The surface energy, minimum direct gap and mean nearest-neighbour distance of films with (11-20) faces from calculation

Below are the surface energy, minimum direct gap and mean nearest-neighbour distance of 10 films with (11-20) faces, all calculated with r2SCAN using VASP.

| crystal | crystal structure | film | surface energy (J/m²) | minimum direct gap (eV) | mean nearest-neighbour distance (Å) |
|---|---|---|---|---|---|
| Al5As3P2(11-20) | R3m | 5.9 Å | 0.97 | 0.7 | 2.383 |
| MgCdS2(11-20) | R-3m | 3.8 Å | 0.62 | 1.9 | 2.414 |
| InAgSe2(11-20) | R-3m | 7.9 Å | 0.36 | 2.6 | 2.478 |
| CaZrNi2Sb2(11-20) | R3m | 8.7 Å | 1.33 | 0.3 | 2.558 |
| BaNa2S2(11-20) | P-3m1 | 13.6 Å | 0.58 | 3.1 | 2.831 |
| AlIn2P2N(11-20) | P3m1 | 7.7 Å | 0.74 | 1.2 | 2.228 |
| InBP2(11-20) | R3m | 3.6 Å | 0.18 | 1.4 | 2.036 |
| AlInAs2(11-20) | P3m1 | 10.4 Å | 0.58 | 1.6 | 2.488 |
| MgS2(11-20) | R-3m | 5.9 Å | 0.71 | 1.7 | 2.222 |
| LiBC(11-20) | P6_3/mmc | 5.5 Å | 2.84 | 1.1 | 1.701 |

In this set, BaNa2S2(11-20) has the largest minimum direct gap and CaZrNi2Sb2(11-20) the smallest minimum direct gap, with values of 3.1 eV and 0.3 eV. Crystals with a larger minimum direct gap mostly have a lower surface energy.

Against this trend, MgCdS2(11-20) has a surface energy of 0.62 J/m², which is higher than the 0.18 J/m² of InBP2(11-20), although its minimum direct gap of 1.9 eV is larger than the 1.4 eV of InBP2(11-20). For the crystals that contain sulfur, 3 in all, the mean minimum direct gap comes to 2.2 eV, against 1.3 eV for the remaining ones.